# Computed values of linear thermal expansion coefficient at 300 K, elastic constant C13 and Debye temperature for crystals of three elements

For 16 crystals of three elements, the linear thermal expansion coefficient at 300 K, elastic constant C13 and Debye temperature were calculated with PBEsol, using VASP 6.6.1, and are given below.

```
crystal   structure  linear thermal expansion at 300 K (×10⁻⁶/K)  C13 (GPa)  elastic Debye temperature (K)
NbAlRh2      P4/mmm                                          8.0     171.54                            476
Al2GaN3       I-4m2                                          3.3     155.49                            776
Y3ZrB8       P6/mmm                                          5.7     100.33                            829
LaNi2P2      I4/mmm                                         14.0      96.68                            466
Al2AsP         R-3m                                         13.7      70.83                            458
Al2SbP         R-3m                                         14.0      59.05                            305
SrAs2O6       P-31m                                          6.1      57.62                            507
InBAs2          R3m                                          5.3      51.46                            297
Ga3AlAs4      P-4m2                                          5.6      50.90                            343
AlGa3P4        P3m1                                          4.2      38.46                            446
MgCd2Te3       P3m1                                          4.4      27.15                            166
InAlSb2         R3m                                          5.0      26.91                            231
KBrF4        I4/mcm                                         42.1      17.69                            217
Ag2HgI4       P-42m                                         17.7      14.36                            102
AlPO4           I-4                                         14.8      12.25                            408
KInTe2       I4/mcm                                         27.5       8.37                            156
```

The calculated Debye temperature was highest for Y3ZrB8 (829 K) and lowest for Ag2HgI4 (102 K). Where the elastic constant C13 was higher, the Debye temperature was usually higher too. One counterexample was MgCd2Te3, whose elastic constant C13 of 27.15 GPa was higher than that of AlPO4, at 12.25 GPa. Its Debye temperature, 166 K, was nevertheless lower than the 408 K found for AlPO4. Averaged over the 3 crystals that contain indium, the Debye temperature was 228 K. For the rest it was 423 K.